## Table of electron affinity, ionisation energy, band gap and mean nearest-neighbour distance for films with (10-10) faces

Here are 12 films with (10-10) faces. The electron affinity, ionisation energy, band gap and mean nearest-neighbour distance in each row come from r2SCAN calculations run in the unnamed code.

```json
[
  {"crystal": "Mg2TeSe(10-10)", "crystal structure": "–", "film": "7 Å, Se at the surface", "electron affinity (eV)": 3.68, "ionisation energy (eV)": 5.835, "band gap (eV)": 2.2, "mean nearest-neighbour distance (Å)": 2.8119},
  {"crystal": "InP(10-10)", "crystal structure": "wurtzite", "film": "10.8 Å", "electron affinity (eV)": 3.99, "ionisation energy (eV)": 5.364, "band gap (eV)": 1.4, "mean nearest-neighbour distance (Å)": 2.5130},
  {"crystal": "MgCd5SeS5(10-10)", "crystal structure": "P31m", "film": "6.2 Å", "electron affinity (eV)": 3.73, "ionisation energy (eV)": 6.313, "band gap (eV)": 2.6, "mean nearest-neighbour distance (Å)": 2.4733},
  {"crystal": "AlGaInAs3(10-10)", "crystal structure": "P6_3mc", "film": "10.6 Å", "electron affinity (eV)": 3.91, "ionisation energy (eV)": 5.078, "band gap (eV)": 1.2, "mean nearest-neighbour distance (Å)": 2.4682},
  {"crystal": "Zn3Cd3TeSe3S2(10-10)", "crystal structure": "P31m", "film": "18.9 Å", "electron affinity (eV)": 4.01, "ionisation energy (eV)": 5.843, "band gap (eV)": 1.8, "mean nearest-neighbour distance (Å)": 2.4376},
  {"crystal": "LiAgCl2(10-10)", "crystal structure": "R-3m", "film": "8.6 Å", "electron affinity (eV)": 3.74, "ionisation energy (eV)": 6.179, "band gap (eV)": 2.4, "mean nearest-neighbour distance (Å)": 2.4323},
  {"crystal": "ZnHgS2(10-10)", "crystal structure": "P6_3mc", "film": "10.2 Å", "electron affinity (eV)": 4.66, "ionisation energy (eV)": 5.700, "band gap (eV)": 1.0, "mean nearest-neighbour distance (Å)": 2.3424},
  {"crystal": "Al2S3(10-10)", "crystal structure": "R-3c", "film": "5.2 Å", "electron affinity (eV)": 3.57, "ionisation energy (eV)": 6.985, "band gap (eV)": 3.4, "mean nearest-neighbour distance (Å)": 2.1896},
  {"crystal": "CdO(10-10)", "crystal structure": "wurtzite", "film": "9.4 Å", "electron affinity (eV)": 5.07, "ionisation energy (eV)": 5.689, "band gap (eV)": 0.6, "mean nearest-neighbour distance (Å)": 2.1305},
  {"crystal": "SrNiO3(10-10)", "crystal structure": "P6_3mc", "film": "4.6 Å", "electron affinity (eV)": 2.65, "ionisation energy (eV)": 4.168, "band gap (eV)": 1.5, "mean nearest-neighbour distance (Å)": 1.9921},
  {"crystal": "SiO2(10-10)", "crystal structure": "P3_121", "film": "15.9 Å", "electron affinity (eV)": 4.30, "ionisation energy (eV)": 7.638, "band gap (eV)": 3.3, "mean nearest-neighbour distance (Å)": 1.5877},
  {"crystal": "BN(10-10)", "crystal structure": "wurtzite", "film": "8.8 Å", "electron affinity (eV)": 2.25, "ionisation energy (eV)": 6.541, "band gap (eV)": 4.3, "mean nearest-neighbour distance (Å)": 1.4952}
]
```

Crystals with a higher ionisation energy mostly have a larger band gap too. SrNiO3(10-10) and ZnHgS2(10-10) are one counterexample. The ionisation energy of ZnHgS2(10-10) (5.700 eV) is higher than that of SrNiO3(10-10) (4.168 eV), but the band gap of ZnHgS2(10-10) (1.0 eV) is smaller than that of SrNiO3(10-10) (1.5 eV). The same thing happens with CdO(10-10) and AlGaInAs3(10-10). The ionisation energy of CdO(10-10) is higher (5.689 eV against 5.078 eV), but its band gap, 0.6 eV, is smaller than that of AlGaInAs3(10-10), which is 1.2 eV. The band gap ranges from 0.6 eV for CdO(10-10) up to 4.3 eV for BN(10-10).